Calculated minimum direct gap, electron affinity and ionisation energy of films that contain chlorine

The table lists the calculated minimum direct gap, electron affinity and ionisation energy of 6 films that contain chlorine, obtained with PBE+D4 in VASP 6.6.1. The calculations use structures relaxed earlier with PBE.

```
crystal,crystal structure,film,minimum direct gap (eV),electron affinity (eV),ionisation energy (eV)
KAlClF3(100),–,"7 Å, Cl at the surface",5.1,2.658,7.786
CsClO4(001),F-43m,16.2 Å,5.2,1.813,7.016
CsMgCl3(11-20),P6_3/mmc,14.9 Å,4.7,2.081,6.774
K2BrCl(11-20),R-3m,9.2 Å,4.0,1.668,5.664
KCl(110),CsCl type,8.1 Å,4.1,1.402,5.534
CsAgCl2(001),Cmcm,8.7 Å,2.7,2.749,5.459
```

The electron affinity ranges from 1.402 eV for KCl(110) to 2.749 eV for CsAgCl2(001). The table shows no clear relation between electron affinity and ionisation energy.